For 14 crystals that contain barium, formation energy, Young's modulus and longitudinal speed of sound were calculated with PBEsol using the unnamed plane-wave code. The results are listed below.

| crystal | formation energy (eV/atom) | Young's modulus (GPa) | longitudinal speed of sound (km/s) |
|---|---|---|---|
| Ba2TiSiO6 (Fm-3m) | -3.0024 | 308 | 7.476 |
| Ba3Ti2SnO9 (P-3m1) | -2.9207 | 267 | 6.911 |
| Ba2TaAlO6 (P4/mmm) | -3.0688 | 281 | 6.548 |
| Ba2CaNb4PbO12 (I4/mmm) | -2.6977 | 191 | 6.460 |
| Ba3ZrSn2O9 (P-3m1) | -2.6845 | 238 | 6.412 |
| BaTa2Al2Pb3O12 (I4mm) | -2.4760 | 275 | 5.987 |
| BaHf2PbO6 (P4/mmm) | -2.9806 | 242 | 5.668 |
| Ba3Ga2O6 (I4/mmm) | -2.3974 | 126 | 5.163 |
| BaAlSi (P-6m2) | -0.4164 | 94 | 5.117 |
| BaYSe2F (P4/mmm) | -2.5520 | 84 | 4.528 |
| Ba4Cl5F3 (Pm) | -3.0910 | 32 | 3.489 |
| Ba2SrPt3Sb3 (R32) | -0.9194 | 62 | 3.341 |
| BaInIO2 (Cmcm) | -1.9032 | 43 | 3.223 |
| BaW2Se6 (C2/m) | -0.6142 | 39 | 3.009 |

Young's modulus and longitudinal speed of sound tend to rise together: where Young's modulus is higher, longitudinal speed of sound is usually higher. The tendency does not hold for BaTa2Al2Pb3O12 and Ba2CaNb4PbO12. With Young's modulus values of 275 GPa and 191 GPa, the longitudinal speed of sound of BaTa2Al2Pb3O12 is lower: 5.987 km/s against 6.460 km/s.

Averaged over the 9 crystals that contain oxygen, Young's modulus is 219 GPa. Over the other crystals it is 62 GPa. Values of Young's modulus range from 32 GPa for Ba4Cl5F3 to 308 GPa for Ba2TiSiO6.